Data set: crystals that contain phosphorus and their formation energy and bulk modulus

This exercise uses calculated data for 11 crystals that contain phosphorus. The table gives formation energy and bulk modulus, obtained with SevenNet-0+D3(BJ) in SevenNet.

| crystal | formation energy (eV/atom) | bulk modulus (GPa) |
|---|---|---|
| Li3PSe2S2 (Fmm2) | -0.89 | 27 |
| Na2AsPH8O10 (Pm) | -1.51 | 36 |
| Hg3PBrO4 (P2_13) | -1.19 | 36 |
| Si3Ge3As2P4 (Cm) | -0.07 | 45 |
| GaIn6As6P (Imm2) | -0.18 | 53 |
| In8As3P5 (Pm) | -0.17 | 59 |
| Al4GaSb2P3 (R3m) | -0.30 | 66 |
| Ga4SbAsP2 (Pmm2) | -0.28 | 70 |
| Al5As4P (R3m) | -0.46 | 79 |
| AlIn2PN2 (Cm) | -0.23 | 95 |
| TaNbP2 (Imm2) | -1.00 | 213 |

Look at the column for the formation energy. Its largest entry, -0.07 eV/atom, is that of Si3Ge3As2P4. Its smallest entry, -1.51 eV/atom, is that of Na2AsPH8O10. Does the formation energy follow the bulk modulus? For these crystals, no clear pattern emerges. Consider only the 3 crystals that contain indium. Their mean formation energy comes to -0.19 eV/atom. The remaining crystals give a mean of -0.71 eV/atom.